Crystals of space group R3m, calculated effective electron mass and effective hole mass

We calculated effective electron mass and effective hole mass for 7 crystals of space group R3m with vdW-DF-C09. SIESTA was used for all runs. The results are listed below. The geometries used here come from a prior PBEsol relaxation.

```
crystal     electron mass (mₑ)  hole mass (mₑ)
MgCdGe2O4                0.543             1.1
ScInN2                   0.204             0.9
SiC                      0.511             0.6
Y2ScInN4                 0.361             0.4
MgZn4Se4S                0.127             0.3
Zn5Te4S                  0.125             0.2
Zn2CdHgTe4               0.041             0.1
```

A larger effective electron mass tends to go with a larger effective hole mass. This is a tendency, not a strict rule. Compare SiC with ScInN2. The effective electron mass is 0.511 mₑ for SiC and 0.204 mₑ for ScInN2. The effective hole mass is 0.6 mₑ for SiC and 0.9 mₑ for ScInN2, so SiC has the smaller effective hole mass despite its larger effective electron mass. Mean effective hole mass: 0.2 mₑ for the 3 crystals that contain zinc, 0.8 mₑ for the rest. The effective hole mass ranges from 0.1 mₑ for Zn2CdHgTe4 to 1.1 mₑ for MgCdGe2O4. These calculations do not tell us whether each crystal can be made. Some of them exist only on paper.